# Crystals of space group R32: density of states near the Fermi level and mean nearest-neighbour distance

We calculate the density of states near the Fermi level and mean nearest-neighbour distance of 8 crystals of space group R32 with revPBE in SIESTA 5.4.2 and collect the values in the table below.

| crystal | DOS within 0.2 eV of the Fermi level (states/eV per atom) | mean nearest-neighbour distance (Å) |
|---|---|---|
| VFeO3 | 0.9 | 1.96 |
| TaNb2C3 | 0.8 | 2.28 |
| FeNiO3 | 0.6 | 1.94 |
| Ta2WN3 | 0.4 | 2.23 |
| Mg2Zn | 0.3 | 2.99 |
| Zn5Sb | 0.3 | 2.67 |
| Zn5Sn | 0.3 | 2.70 |
| Zn5Pb | 0.3 | 2.72 |

A larger mean nearest-neighbour distance tends to go with a lower density of states near the Fermi level. VFeO3 breaks the pattern relative to FeNiO3. Its mean nearest-neighbour distance is larger (1.96 Å against 1.94 Å), and still its density of states near the Fermi level is higher (0.9 states/eV per atom against 0.6 states/eV per atom). VFeO3 and FeNiO3 match closely in mean nearest-neighbour distance, 1.96 Å against 1.94 Å, but not in density of states near the Fermi level, 0.9 states/eV per atom against 0.6 states/eV per atom. FeNiO3 shows the smallest mean nearest-neighbour distance, 1.94 Å, and Mg2Zn the largest, 2.99 Å.